Calculated change in volume per atom, maximum gap near the Fermi level and distance to the site's neighbours for point defects in crystals that contain sulfur

This table covers 11 point defects in crystals that contain sulfur. For each crystal it gives change in volume per atom, maximum gap near the Fermi level and distance to the site's neighbours. The values come from PBEsol calculations run in VASP 6.6.1.

```
crystal   crystal structure                                                              defect  change in volume (%)  max. gap near the Fermi level (eV)  mean distance to neighbours (Å)
RbYS2                  R-3m                                          Cs-doped, cell of 28 atoms                  1.00                               2.131                            3.327
MgCdS2                  R3m                                          Br-doped, cell of 28 atoms                  3.31                               1.659                            2.801
Zn5SeS4                 R3m                                                            6.25% Cl                  1.53                               1.370                            2.564
Y2MgS4               spinel                                          Ti-doped, cell of 28 atoms                 -2.78                               1.235                            2.513
Na6S5O                   P3                                          Li-doped, cell of 36 atoms                 -1.25                               0.979                            1.920
Li3SbS3                 R-3                                          Si-doped, cell of 28 atoms                 -0.48                               0.891                            2.186
PtS                P4_2/mmc  P-doped, +1.5% biaxial strain in the (001) plane, cell of 32 atoms                  0.40                               0.561                            2.299
MnS                    R-3m                                           O-doped, cell of 28 atoms                 -2.76                               0.423                            2.240
ZnS                  P6_3mc                                                              25% Au                  3.06                               0.412                            2.394
Sn4Se3S5                R3m                                          Bi-doped, cell of 24 atoms                  1.64                               0.231                            2.786
ZnHgSeS                P3m1                                           N-doped, cell of 36 atoms                 -3.75                               0.219                            2.018
```

As a rule, the distance to the site's neighbours is larger in crystals whose change in volume per atom is larger. The tendency does not hold for every pair. For Si-doped Li3SbS3, the change in volume per atom is larger than for Ti-doped Y2MgS4 (-0.48 % and -2.78 %), but the distance to the site's neighbours is smaller (2.186 Å and 2.513 Å). The comparison of ZnS with 25% Au with Cs-doped RbYS2 gives another exception. ZnS with 25% Au reaches the larger change in volume per atom of the two, with 3.06 % for ZnS with 25% Au and 1.00 % for Cs-doped RbYS2. For distance to the site's neighbours, the value of ZnS with 25% Au is smaller, with 2.394 Å for ZnS with 25% Au and 3.327 Å for Cs-doped RbYS2. The change in volume per atom is largest for Br-doped MgCdS2 (3.31 %) and smallest for N-doped ZnHgSeS (-3.75 %).